For 13 crystals of four elements we calculated mean nearest-neighbour distance, elastic constant C12 and elastic constant C13 with PET-OMAD-S, using UPET, and collected the results in the table.

| crystal | structure | mean nearest-neighbour distance (Å) | C12 (GPa) | C13 (GPa) |
|---|---|---|---|---|
| ZrTiMo4N6 | P-3m1 | 2.151 | 168.86 | 199.5 |
| ZrW3Si7Ge | I4mm | 2.630 | 54.54 | 105.6 |
| Y2AlInN4 | P3m1 | 2.084 | 105.98 | 100.2 |
| Sr2ScTaO6 | P4/mmm | 2.126 | 73.94 | 71.2 |
| Li2TaAsO6 | P4/m | 1.960 | 134.76 | 61.6 |
| YMg2PC | P4mm | 2.301 | 33.71 | 57.5 |
| Mg2ZnCd4Se7 | R3m | 2.566 | 40.60 | 36.4 |
| GeSnSeS | R3m | 2.717 | 27.36 | 33.1 |
| Al3Ga3Sb5As | P3m1 | 2.605 | 32.00 | 27.6 |
| NaSc2CuTe4 | P4/mmm | 2.886 | 16.65 | 26.1 |
| Ga4CdBi4S | R3m | 2.632 | 31.37 | 26.1 |
| ScCdSbS4 | I-4 | 2.479 | 24.15 | 16.5 |
| Li6WSiSe8 | P-42m | 2.395 | 3.26 | 2.1 |

In most pairs, the crystal with the higher elastic constant C13 also has the higher elastic constant C12. ZrW3Si7Ge and Li2TaAsO6 go against this. The elastic constant C13 is 105.6 GPa for ZrW3Si7Ge and 61.6 GPa for Li2TaAsO6, while the elastic constant C12 is 54.54 GPa for ZrW3Si7Ge and 134.76 GPa for Li2TaAsO6, so ZrW3Si7Ge has the lower elastic constant C12 despite its higher elastic constant C13. ZrTiMo4N6 tops the table in elastic constant C13 with 199.5 GPa, while Li6WSiSe8 comes last with 2.1 GPa.